### Volume per atom, density, band gap and effective electron mass for a set of crystals that contain selenium

We calculate the volume per atom, density, band gap and effective electron mass of 12 crystals that contain selenium. We use PBE+D3 and run the calculations in VASP 6.6.1. The table below shows the results.

| crystal | structure | volume per atom (Å³) | density (g/cm³) | band gap (eV) | electron mass (mₑ) |
|---|---|---|---|---|---|
| CdSe | wurtzite | 28.6 | 5.550 | 0.62 | 0.062 |
| In4Se3S | P3m1 | 29.3 | 5.161 | 0.38 | 0.083 |
| Ga4Te3Se | P3m1 | 29.6 | 5.196 | 0.31 | 0.111 |
| Ga4TeSe2S | P3m1 | 25.6 | 4.832 | 0.60 | 0.119 |
| Mg2Ge2SeC2S | Fmm2 | 17.6 | 3.882 | 0.51 | 0.354 |
| Be3CdSeS3 | R3m | 17.3 | 3.782 | 0.86 | 0.405 |
| Al4Se3S | P3m1 | 24.4 | 3.212 | 1.21 | 0.488 |
| Al2SeS | R3m | 23.5 | 2.914 | 1.35 | 0.490 |
| SnSe2 | Ibam | 33.2 | 4.615 | 1.13 | 0.509 |
| Al4TeSe2S | P3m1 | 25.8 | 3.419 | 0.86 | 0.570 |
| SiSe2 | Ibam | 28.6 | 3.596 | 1.62 | 0.711 |
| Cd3Sn3Se5S | P3m1 | 31.9 | 4.856 | 0.45 | 0.741 |

The table shows a trend. The density is usually lower in crystals whose band gap is larger. An exception is CdSe against Cd3Sn3Se5S. Its band gap is larger (0.62 eV against 0.45 eV), yet its density is higher (5.550 g/cm³ against 4.856 g/cm³). Group the crystals. Those that contain aluminium (3 of them) average 1.14 eV in band gap. The remaining ones average 0.72 eV. The band gap of SiSe2 is 1.62 eV. This is the largest value here. The smallest value belongs to Ga4Te3Se, at 0.31 eV. As a rule, PBE+D3 underestimates band gaps compared with measurement.